**Calculated ionisation energy, band gap, electron affinity and mean nearest-neighbour distance of films that contain magnesium**

We begin with a table of 9 films that contain magnesium. It shows the ionisation energy, band gap, electron affinity and mean nearest-neighbour distance of each crystal, calculated in VASP with r2SCAN.

```json
[
  {"crystal": "MgTe(10-10)", "crystal structure": "NiAs type", "film": "7.2 Å", "ionisation energy (eV)": 5.9, "band gap (eV)": 1.98, "electron affinity (eV)": 3.9, "mean nearest-neighbour distance (Å)": 2.9158},
  {"crystal": "CaMg2Sb2(10-11)", "crystal structure": "P-3m1", "film": "17.7 Å", "ionisation energy (eV)": 5.2, "band gap (eV)": 1.16, "electron affinity (eV)": 4.0, "mean nearest-neighbour distance (Å)": 2.8866},
  {"crystal": "Mg2Si(111)", "crystal structure": "antifluorite", "film": "7.3 Å", "ionisation energy (eV)": 3.5, "band gap (eV)": 1.00, "electron affinity (eV)": 2.5, "mean nearest-neighbour distance (Å)": 2.7001},
  {"crystal": "MgZnTe2(11-20)", "crystal structure": "R3m", "film": "6.6 Å", "ionisation energy (eV)": 5.7, "band gap (eV)": 2.30, "electron affinity (eV)": 3.4, "mean nearest-neighbour distance (Å)": 2.6432},
  {"crystal": "MgS(001)", "crystal structure": "rock salt", "film": "15.5 Å", "ionisation energy (eV)": 5.7, "band gap (eV)": 3.46, "electron affinity (eV)": 2.3, "mean nearest-neighbour distance (Å)": 2.5613},
  {"crystal": "Mg3P2(111)", "crystal structure": "Pn-3m", "film": "13.8 Å", "ionisation energy (eV)": 4.3, "band gap (eV)": 1.68, "electron affinity (eV)": 2.6, "mean nearest-neighbour distance (Å)": 2.5432},
  {"crystal": "Mg3Se2S(11-20)", "crystal structure": "P3m1", "film": "4.1 Å", "ionisation energy (eV)": 6.4, "band gap (eV)": 3.39, "electron affinity (eV)": 3.0, "mean nearest-neighbour distance (Å)": 2.4180},
  {"crystal": "MgZn3CdSe5(100)", "crystal structure": "Imm2", "film": "4.1 Å", "ionisation energy (eV)": 6.0, "band gap (eV)": 2.63, "electron affinity (eV)": 3.4, "mean nearest-neighbour distance (Å)": 2.4101},
  {"crystal": "Ba2MgSO6(110)", "crystal structure": "Fm-3m", "film": "11.0 Å", "ionisation energy (eV)": 5.2, "band gap (eV)": 1.75, "electron affinity (eV)": 3.4, "mean nearest-neighbour distance (Å)": 1.9442}
]
```

The band gap ranges from 1.00 eV for Mg2Si(111) to 3.46 eV for MgS(001). In most cases, a crystal whose ionisation energy is higher also has a band gap that is larger. Not every crystal fits this picture. For MgZn3CdSe5(100) the ionisation energy is 6.0 eV, which is higher than the 5.7 eV of MgS(001), but for MgS(001) the band gap is 3.46 eV, and that of MgZn3CdSe5(100), 2.63 eV, is smaller. It is useful to divide the table into two groups. For the 3 crystals that contain sulfur, the mean band gap is 2.87 eV. For the other crystals it is 1.79 eV.